# Calculated band gap and minimum optical phonon frequency of crystals that contain beryllium

The table lists band gap and minimum optical phonon frequency for 6 crystals that contain beryllium, calculated with r2SCAN+rVV10 in the unnamed code.

\begin{tabular}{lrr}
\hline
crystal & band gap (eV) & min. optical phonon at Γ (cm⁻¹) \\
\hline
BePbS2 (I4/mcm) & 0.00 & -57.9 \\
Be2PtRu (P4/mmm) & 0.00 & 116.2 \\
Be3CoO4 (I-42m) & 1.69 & 258.1 \\
Be3HgO4 (I-42m) & 2.05 & 149.4 \\
CaBe3O4 (I-42m) & 5.73 & 263.2 \\
MgBe3O4 (I-42m) & 6.68 & 352.3 \\
\hline
\end{tabular}

Crystals with a larger band gap tend to have a higher minimum optical phonon frequency. The tendency does not hold in every case. Compare Be3HgO4 and Be3CoO4: the former has the larger band gap (2.05 eV against 1.69 eV), but its minimum optical phonon frequency is lower (149.4 cm⁻¹ against 258.1 cm⁻¹). Across the table, the minimum optical phonon frequency ranges from −57.9 cm⁻¹ for BePbS2 to 352.3 cm⁻¹ for MgBe3O4.

The table reports imaginary phonon frequencies as negative values. Any such value shows that the structure is not stable in its present form.